## Data for crystals that contain lead: maximum zone-centre phonon frequency without LO shift, minimum optical phonon frequency and minimum direct gap

Listed below are 6 crystals that contain lead with their maximum zone-centre phonon frequency without LO shift, minimum optical phonon frequency and minimum direct gap. All values were computed with PBEsol using GPAW.

| crystal | structure | max. phonon at Γ, no LO shift (cm⁻¹) | min. optical phonon at Γ (cm⁻¹) | minimum direct gap (eV) |
|---|---|---|---|---|
| ZnPbTe2 | P-4m2 | 158.4 | 30.1 | 1.222 |
| Zn3PbSe2S2 | Cmm2 | 325.2 | 32.4 | 1.543 |
| HgPbO2 | R-3m | 623.5 | 37.6 | 1.700 |
| SiPbC2 | P-4m2 | 676.9 | 190.1 | 1.151 |
| Ca2ZrPbO6 | Fm-3m | 830.0 | -239.2 | 2.968 |
| SiPbC2 | P6_3mc | 879.1 | 53.6 | 0.886 |

A higher minimum optical phonon frequency mostly goes with a smaller minimum direct gap in these crystals. The trend does not hold for HgPbO2 relative to ZnPbTe2: minimum optical phonon frequency 37.6 cm⁻¹ against 30.1 cm⁻¹, minimum direct gap 1.700 eV against 1.222 eV. The crystal with the higher minimum optical phonon frequency thus has the larger minimum direct gap.

The table reports imaginary phonon frequencies as negative values. A structure with at least one imaginary frequency is not stable in this form.